Calculated values of maximum atomic spin moments for 12 crystals that contain oxygen follow. Method: HSE06. Program: the unnamed code. Geometries come from an earlier relaxation with LDA. Mean atomic mass is taken from the formula, not from the calculations.

| crystal | structure | mean atomic mass (u) | max. spin moment of an atom (μB) |
|---|---|---|---|
| Sr3CdIrO6 | R-3c | 60.3 | 0.460 |
| EuTi2PbO6 | I-42m | 55.1 | 6.691 |
| La2MnRuO6 | Fm-3m | 53.0 | 2.440 |
| Ba2SrCo3O6 | C2 | 52.9 | 2.338 |
| Fe2SeO | I-4m2 | 51.7 | 3.254 |
| MnCdO2 | P3m1 | 49.8 | 3.898 |
| TiTa2VO8 | Cm | 49.1 | 1.548 |
| HfVO4 | P-4m2 | 48.9 | 0.835 |
| Sr2Cu3Cl2O4 | I4/mmm | 45.5 | 0.753 |
| MnO | I-4m2 | 35.5 | 3.799 |
| V2MnCdO7 | C2 | 34.7 | 3.894 |
| TiNb2VO8 | Cm | 34.4 | 1.366 |

Across these crystals, the mean atomic mass does not follow the maximum atomic spin moment in any clear way. The mean maximum atomic spin moment is 1.184 μB among the 3 crystals that contain strontium and 3.081 μB among the others. Range of the maximum atomic spin moment: from 0.460 μB for Sr3CdIrO6 to 6.691 μB for EuTi2PbO6.